## Films with (110) faces: minimum direct gap, electron affinity and ionisation energy

I ran 10 films with (110) faces through VASP at the r2SCAN level. The table gives their minimum direct gap, electron affinity and ionisation energy. Before these runs, the structures were relaxed with a different method, PBEsol.

| crystal | crystal structure | film | minimum direct gap (eV) | electron affinity (eV) | ionisation energy (eV) |
|---|---|---|---|---|---|
| Pb2SeS(110) | P4/mmm | 12.0 Å | 1.339 | 3.2 | 4.50 |
| C(110) | diamond | 5.0 Å, H-capped | 2.774 | 0.8 | 3.55 |
| Al2SbAs(110) | – | 8 Å, Sb at the surface | 1.237 | 4.2 | 4.96 |
| ScAlN2(110) | P4/mmm | 10.7 Å | 1.730 | 2.0 | 3.76 |
| SiO2(110) | – | 12 Å, O at the surface | 4.658 | 3.7 | 8.35 |
| ZnO(110) | zinc blende | 9.7 Å | 1.548 | 4.7 | 6.20 |
| CdTe(110) | zinc blende | 18.4 Å | 1.622 | 3.9 | 5.48 |
| MgO(110) | rock salt | 7.4 Å | 2.474 | 2.3 | 4.79 |
| InAs(110) | – | 11 Å, As at the surface | 1.000 | 4.1 | 5.09 |
| PtSnTe4(110) | – | 11 Å, Pt at the surface | 0.208 | 4.8 | 4.96 |

Minimum direct gap and electron affinity tend to go opposite ways. Where the minimum direct gap is larger, the electron affinity is usually smaller. ScAlN2(110) and SiO2(110) are a counterexample. With 4.658 eV against 1.730 eV, SiO2(110) has the larger minimum direct gap. But its electron affinity is larger: 3.7 eV, against 2.0 eV for ScAlN2(110).